Effective hole mass, effective electron mass, density and formation energy, crystals that contain sulfur

Calculated effective hole mass, effective electron mass, density and formation energy for 15 crystals that contain sulfur. Method LDA, program GPAW.

```
crystal        structure  hole mass (mₑ)  electron mass (mₑ)  density (g/cm³)  formation energy (eV/atom)
Zn8Cd2Te5Se4S         Pm             0.2                0.08            5.811                      -0.498
ZnCdSeS             P3m1             0.3                0.10            5.334                      -0.685
Ga4TeSe2S           P3m1             0.3                0.11            5.153                      -0.498
Mg2HgSeS2           P3m1             0.2                0.11            4.553                      -1.042
AgGaS2             I-42d             0.3                0.12            4.893                      -0.580
GaInS2               R3m             0.3                0.15            4.571                      -0.643
Zn2GaAgS4          I-42m             0.5                0.15            4.655                      -0.740
Mg3Zn2Cd3S8           Pm             0.5                0.18            3.829                      -1.044
CdPbSeS              R3m             0.4                0.20            7.768                      -0.541
Mg8Te2Se3S3         P3m1             0.5                0.22            3.192                      -1.213
MgCu2SiS4          I-42m             0.6                0.24            3.588                      -0.838
Sc2Zn2S5           P-3m1             1.0                0.37            3.961                      -1.400
CsLuS2              R-3m             0.5                0.40            5.994                      -1.968
HfS3              P2_1/m             0.6                0.61            5.949                      -1.397
ZrHfPb2S6         Pmc2_1             0.6                0.65            6.572                      -1.272
```

In this set, density does not follow formation energy in any clear way.